# Lattice parameter a, Poisson's ratio and shear modulus of crystals of space group Fm-3m that contain tungsten

We list below the lattice parameter a, Poisson's ratio and shear modulus of 9 crystals of space group Fm-3m that contain tungsten. None of these numbers is measured: all come from EAM calculations run in LAMMPS.

| crystal | a (Å) | Poisson's ratio | shear modulus (GPa) |
|---|---|---|---|
| W3Mo | 6.336 | 0.284 | 147.35 |
| FeW3 | 6.198 | 0.287 | 125.64 |
| NiW3 | 6.228 | 0.288 | 116.93 |
| TaW3 | 6.385 | 0.298 | 130.24 |
| WMo3 | 6.317 | 0.308 | 131.82 |
| Fe3W | 5.811 | 0.323 | 98.86 |
| Ta3W | 6.522 | 0.332 | 82.61 |
| Ag3W | 6.508 | 0.374 | 39.23 |
| Pd7W | 7.869 | 0.390 | 39.80 |

The Poisson's ratio is highest for Pd7W, at 0.390, and lowest for W3Mo, at 0.284. The Poisson's ratio and the shear modulus tend to move in opposite directions: crystals with a higher Poisson's ratio usually have a lower shear modulus. WMo3 and FeW3 go against this. Although WMo3 has the higher Poisson's ratio of the two (0.308 and 0.287), its shear modulus of 131.82 GPa is higher than the 125.64 GPa of FeW3.